Calculated band gap, lattice parameter a and density for crystals of space group P4/nmm that contain fluorine

Below are the band gap, lattice parameter a and density for 10 crystals of space group P4/nmm that contain fluorine. All values come from PBEsol calculations that I ran in the unnamed code.

```
crystal,band gap (eV),a (Å),density (g/cm³)
LaOF,4.61,4.0401,6.124
PbClF,3.35,4.0682,7.299
PbBrF,2.46,4.1457,7.826
PbIF,1.87,4.1593,7.415
CaMgBiF,0.64,4.3614,5.533
CaZnBiF,0.19,4.1923,6.792
BaAlGeF,0.00,4.2173,4.953
CaHgBiF,0.00,4.3647,8.605
SmCoPF,0.00,3.7596,7.325
SmCoBiF,0.00,4.2442,9.700
```

Knowing the density of a crystal in this set tells me little about its band gap. No crystal in the table exceeds SmCoBiF in density (9.700 g/cm³), and none falls below BaAlGeF (4.953 g/cm³). The density of PbIF, 7.415 g/cm³, is close to that of SmCoPF, 7.325 g/cm³. Their band gaps are not close: 1.87 eV for PbIF and 0.00 eV for SmCoPF.